### Calculated mean nearest-neighbour distance and electron affinity for sheets that contain gallium

This page collects the mean nearest-neighbour distance and electron affinity of 9 sheets that contain gallium, as calculated with PBE in Quantum ESPRESSO.

| crystal | mean nearest-neighbour distance (Å) | electron affinity (eV) |
|---|---|---|
| GaAl3N4 | 1.813 | 2.53 |
| GaAlN2 | 1.818 | 2.68 |
| Ga3AlN4 | 1.830 | 2.87 |
| GaN | 1.855 | 3.12 |
| GaTe | 2.587 | 3.89 |
| GaP | 2.262 | 4.11 |
| GaInS2 | 2.398 | 4.48 |
| LiGaCl4 | 2.399 | 4.53 |
| GaInSeS | 2.528 | 4.68 |

The electron affinity and the mean nearest-neighbour distance go roughly together in this table, in that a larger electron affinity usually comes with a larger mean nearest-neighbour distance. This does not hold for GaInS2 and GaTe. The electron affinity of GaInS2 is larger (4.48 eV against 3.89 eV), but its mean nearest-neighbour distance of 2.398 Å is smaller than the 2.587 Å of GaTe.